Table of maximum atomic spin moment, volume per atom and density of states near the Fermi level for crystals that contain cobalt

The table lists the maximum atomic spin moment, volume per atom and density of states near the Fermi level of 11 crystals that contain cobalt. All values were calculated with PBE in Quantum ESPRESSO.

```
crystal             max. spin moment of an atom (μB)  volume per atom (Å³)  DOS within 0.2 eV of the Fermi level (states/eV per atom)
CoSe (NiAs type)                                0.74                  14.6                                                       1.00
FeCo (Cmmm)                                     2.68                  11.5                                                       0.83
FeCoB2 (I-4m2)                                  1.65                   7.9                                                       0.49
ZnCo (P6/mmm)                                   1.44                  14.5                                                       0.67
FeCoNi2 (Heusler)                               2.82                  11.3                                                       1.84
Co3Mo (Cu3Au type)                              0.14                  11.5                                                       0.94
CoNiPt2 (Pmmm)                                  2.06                  13.4                                                       1.15
CoNiSi (P3m1)                                   0.13                  10.8                                                       0.75
CoGe2TeO6 (Fm-3m)                               2.44                  12.3                                                       0.64
CoBC (P-6m2)                                    1.62                   7.8                                                       1.04
Fe5CoRh4 (P4/m)                                 3.21                  13.2                                                       0.90
```

The maximum atomic spin moment varies without a clear pattern as the density of states near the Fermi level changes. The density of states near the Fermi level ranges from 0.49 states/eV per atom for FeCoB2 to 1.84 states/eV per atom for FeCoNi2. The mean density of states near the Fermi level is 1.25 states/eV per atom for the crystals that contain nickel. There are 3 of them. The mean for all other crystals is 0.81 states/eV per atom.